## Calculation of density of states near the Fermi level, work function, mean nearest-neighbour distance and surface energy for films with (010) faces

In the table, calculated values of the density of states near the Fermi level, work function, mean nearest-neighbour distance and surface energy are given for 14 films with (010) faces. The calculations were performed with the unnamed plane-wave code at the LDA level.

| crystal | crystal structure | film | DOS within 0.2 eV of the Fermi level (states/eV per atom) | work function (eV) | mean nearest-neighbour distance (Å) | surface energy (J/m²) |
|---|---|---|---|---|---|---|
| TiVO4(010) | Cmmm | 9.7 Å | 0.38 | 5.361 | 1.858 | 0.76 |
| TiNbO4(010) | Cmmm | 6.7 Å | 0.67 | 4.398 | 1.893 | 0.84 |
| Cu2AgSn(010) | P2_1/m | 4.3 Å | 0.52 | 4.804 | 2.580 | 1.08 |
| AlCu(010) | C2/m | 8.0 Å | 0.33 | 4.860 | 2.438 | 1.53 |
| TiTaSi2(010) | Cmmm | 11.1 Å | 0.59 | 4.179 | 2.547 | 1.61 |
| NiPdSi2(010) | P2_1/m | 6.7 Å | 0.40 | 4.918 | 2.251 | 1.95 |
| Pt2SiGe(010) | Pmc2_1 | 17.9 Å | 0.37 | 4.923 | 2.399 | 2.06 |
| Al2CoCu(010) | Cmmm | 9.8 Å | 0.78 | 4.742 | 2.376 | 2.26 |
| PdPtSi2(010) | Pmc2_1 | 11.9 Å | 0.50 | 5.005 | 2.378 | 2.38 |
| Ti2CoCu(010) | P2_1/m | 7.5 Å | 1.04 | 3.948 | 2.327 | 2.42 |
| Ta2AsP(010) | Imm2 | 5.0 Å | 0.90 | 4.753 | 2.487 | 3.06 |
| Ir5Ru(010) | C2/m | 12.1 Å | 1.15 | 5.290 | 2.608 | 3.62 |
| NbWCN(010) | Cm | 8.7 Å | 0.53 | 4.527 | 2.100 | 3.78 |
| Ti6C5N(010) | C2/m | 13.5 Å | 0.32 | 4.285 | 2.078 | 4.27 |

Of all entries, Ti6C5N(010) has the highest surface energy and TiVO4(010) the lowest, with 4.27 J/m² and 0.76 J/m² respectively. Within this table, the work function shows no recognisable trend with the surface energy. For PdPtSi2(010) and Ti2CoCu(010), the surface energy is nearly identical (2.38 J/m² and 2.42 J/m²), but the work function differs markedly (5.005 eV and 3.948 eV).